# A comparison of surface energy and mean nearest-neighbour distance in films with (110) faces

This section looks at 13 films with (110) faces. For each of them, the surface energy and mean nearest-neighbour distance were calculated with PET-MAD-S 1.6, using UPET.

```
crystal       crystal structure    film  surface energy (J/m²)  mean nearest-neighbour distance (Å)
Hf6C5(110)                 C2/m  14.1 Å                  2.842                                 2.20
Al3Ru2(110)              I4/mmm   6.5 Å                  2.260                                 2.52
Al2Pt(110)         antifluorite   4.2 Å                  1.499                                 2.44
LiAl2Rh(110)            Heusler   8.5 Å                  1.383                                 2.53
TiNbCN(110)              P4/mmm   8.8 Å                  1.346                                 2.10
ThGe2(110)             I4_1/amd   4.3 Å                  0.933                                 2.75
CaTe(110)             rock salt  11.1 Å                  0.709                                 3.12
PbSe(110)             rock salt   6.6 Å                  0.598                                 3.01
GaSb(110)           zinc blende  10.8 Å                  0.569                                 2.64
AgSn2(110)               I4/mmm   4.6 Å                  0.409                                 2.86
ZnTe(110)           zinc blende  15.0 Å                  0.354                                 2.62
KI(110)               CsCl type   6.1 Å                  0.155                                 3.61
CsKF2(110)               P4/mmm  11.7 Å                  0.087                                 2.73
```

On the whole, the mean nearest-neighbour distance tends to be smaller where the surface energy is higher. CaTe(110) departs from this tendency: its surface energy is higher than that of ZnTe(110) (0.709 J/m² against 0.354 J/m²), yet its mean nearest-neighbour distance is larger (3.12 Å against 2.62 Å). Among these crystals, the mean nearest-neighbour distance is largest for KI(110) (3.61 Å) and smallest for TiNbCN(110) (2.10 Å).